## Computed density and volume per atom of selected crystals that contain tin

The table lists the density and volume per atom of 12 crystals that contain tin, calculated with PET-OMAD-S in UPET. The mean atomic mass was not calculated with the method above. It follows from the chemical formula.

```
crystal      structure  mean atomic mass (u)  density (g/cm³)  volume per atom (Å³)
Si2SnO6           C222                 30.10            3.081                 16.22
Li5Sn2            R-3m                 38.87            3.690                 17.50
SiGeSn2           P2/c                 84.53            5.079                 27.64
SiGeSn2           P3m1                 84.53            5.082                 27.62
SiGe5Sn2         I-42m                 78.58            5.195                 25.12
GeSn2Se2S         P3m1                 83.34            5.787                 23.91
Sn3N4             P6_3                 58.88            5.901                 16.57
Sn2TeS          P4/mmm                 99.27            5.941                 27.75
ZnIn2SnN4           Pm                 58.72            6.714                 14.52
ZrTi2Zn2Sn2       Fmmm                 79.31            7.347                 17.92
V3Sn          P6_3/mmc                 67.88            7.514                 15.00
Pd8Ge4Sn3Pb         Cm                106.58           10.093                 17.53
```

- Crystals with a higher mean atomic mass mostly have a larger volume per atom as well.
- V3Sn and Li5Sn2 break the pattern. The mean atomic mass is 67.88 u for V3Sn and 38.87 u for Li5Sn2, yet the volume per atom of V3Sn, 15.00 Å³, is smaller than the 17.50 Å³ of Li5Sn2.
- On average, the volume per atom is 24.36 Å³ for the 5 crystals that contain germanium and 17.93 Å³ for the rest.